Table below has 16 crystals of the Cu3Au type. Columns: Young's modulus, maximum zone-centre phonon frequency without LO shift and elastic constant C12. All values calculated with PBEsol in GPAW 26.7.0.

```
crystal  Young's modulus (GPa)  max. phonon at Γ, no LO shift (cm⁻¹)  C12 (GPa)
GaIr3                    264.5                                199.95        274
InIr3                    259.9                                206.26        244
AgMo3                    262.1                                238.19        213
ZnPt3                    216.9                                198.50        212
AlFe3                    158.5                                369.78        181
Ni3Ge                    258.4                                300.10        172
VPd3                     254.9                                221.87        168
CoCu3                    159.9                                270.77        167
MnNi3                    275.2                                303.45        163
InAg3                     76.5                                159.13         98
TiAl3                    182.8                                353.32         71
Al3Ag                     63.2                                286.68         62
LaGe3                    115.3                                187.21         54
LaGa3                    101.7                                175.83         42
NaIn3                     38.4                                178.58         28
Li3Cu                     32.2                                427.55         24
```

Crystals with a higher elastic constant C12 mostly have a higher Young's modulus too. Not without exceptions. ZnPt3 is an exception with respect to MnNi3. Its elastic constant C12 is higher (212 GPa against 163 GPa), but its Young's modulus is lower (216.9 GPa against 275.2 GPa). MnNi3 has the highest Young's modulus in the table, 275.2 GPa. Li3Cu has the lowest, 32.2 GPa.